Minimum direct gap and mean nearest-neighbour distance of crystals that contain nitrogen

The table below lists the minimum direct gap and mean nearest-neighbour distance of 14 crystals that contain nitrogen, calculated with PBEsol+D3 in SIESTA.

```
crystal	structure	minimum direct gap (eV)	mean nearest-neighbour distance (Å)
BN	zinc blende	8.87	1.565
Si2N2O	Cmc2_1	5.31	1.677
Si3N4	P6_3/m	4.25	1.737
Si3N4	I-43d	4.05	1.748
ZnSiN2	Pna2_1	3.82	1.814
GaAlN2	P4/mmm	2.19	2.070
LiNO2	Imm2	2.06	1.510
GaN	zinc blende	1.80	1.947
AlIn2BN4	I-4	1.64	1.784
Ca2ZnN2	I4/mmm	0.92	2.046
Ca2MgHgI2N2	Cmm2	0.76	2.332
Ca2MgZnI2N2	Cmm2	0.61	2.267
Ga3In2N5	I-4m2	0.59	2.002
Ga2InN3	P6_3mc	0.58	1.972
```

The mean nearest-neighbour distance ranges from 1.510 Å for LiNO2 to 2.332 Å for Ca2MgHgI2N2. A larger mean nearest-neighbour distance mostly goes with a smaller minimum direct gap in this table. An exception: Si3N4 (P6_3/m) has a larger mean nearest-neighbour distance than LiNO2 (1.737 Å and 1.510 Å), but the minimum direct gap of Si3N4 (P6_3/m), 4.25 eV, is larger than that of LiNO2, 2.06 eV.